## Crystals that contain zirconium, with computed formation energy, band gap and mean nearest-neighbour distance

Calculations with r2SCAN in the unnamed code were carried out for 12 crystals that contain zirconium, and the resulting formation energy, band gap and mean nearest-neighbour distance are tabulated below.

```
crystal     structure  formation energy (eV/atom)  band gap (eV)  mean nearest-neighbour distance (Å)
ZrHf3O8          Cmmm                      -3.713           3.97                                2.190
ZrTiO4           Pmma                      -3.436           2.21                                2.011
ZrFe2PbO6         R32                      -1.948           0.39                                2.025
ZrSi5Ge6         P3m1                       0.112           0.00                                2.423
ZrNbN2          P-6m2                      -1.570           0.00                                2.232
Sc2ZrN3         P-3m1                      -2.150           0.00                                2.256
Ba2ZrTiSe6      Fm-3m                      -1.768           0.00                                2.759
Ba2ScZrO6       Fm-3m                      -3.324           0.00                                2.269
Zr3CN2          P-3m1                      -1.688           0.00                                2.296
ZrTiN2          P-6m2                      -1.801           0.00                                2.192
ZrTi2O           Cmmm                      -1.570           0.00                                2.145
Zr3HfIn4N8       I4mm                      -0.856           0.00                                2.284
```

At one end of the range lies ZrSi5Ge6, whose formation energy of 0.112 eV/atom is the highest in the table. At the other end lies ZrHf3O8, with -3.713 eV/atom. If the crystals are compared pairwise, the one with the larger band gap mostly has the lower formation energy.

The trend does not hold for ZrFe2PbO6 and Ba2ScZrO6: although ZrFe2PbO6 has the larger band gap of the two (0.39 eV against 0.00 eV), its formation energy of -1.948 eV/atom is higher than the -3.324 eV/atom of Ba2ScZrO6. Averaged over the 5 crystals that contain oxygen, the formation energy comes to -2.798 eV/atom, against -1.389 eV/atom for the crystals that do not.